Calculated minimum direct gaps for crystals of space group P3m1

We use VASP with PBEsol0 to calculate the minimum direct gaps of 7 crystals of space group P3m1. The table shows the results. Before these calculations, we relax the crystal structures with LDA. We do not calculate the mean atomic mass. We take it from the formula of each crystal.

| crystal | minimum direct gap (eV) | mean atomic mass (u) |
|---|---|---|
| ScAl2GaN4 | 4.96 | 28 |
| Zn5CdTe6 | 2.64 | 100 |
| Zn5CdSe6 | 2.75 | 76 |
| Cd2TeSe | 1.73 | 108 |
| ScAl2InN4 | 3.49 | 34 |
| Zn5CdS6 | 3.59 | 53 |
| ScAl2BN4 | 3.87 | 21 |

As a rule, the table shows a smaller minimum direct gap for crystals whose mean atomic mass is higher. Compared with ScAl2BN4, ScAl2GaN4 goes against the trend. It has a higher mean atomic mass, 28 u instead of 21 u, and still its minimum direct gap of 4.96 eV is larger than the 3.87 eV of ScAl2BN4. At 4.96 eV, the minimum direct gap of ScAl2GaN4 is the largest minimum direct gap in the table. The smallest minimum direct gap belongs to Cd2TeSe, with 1.73 eV.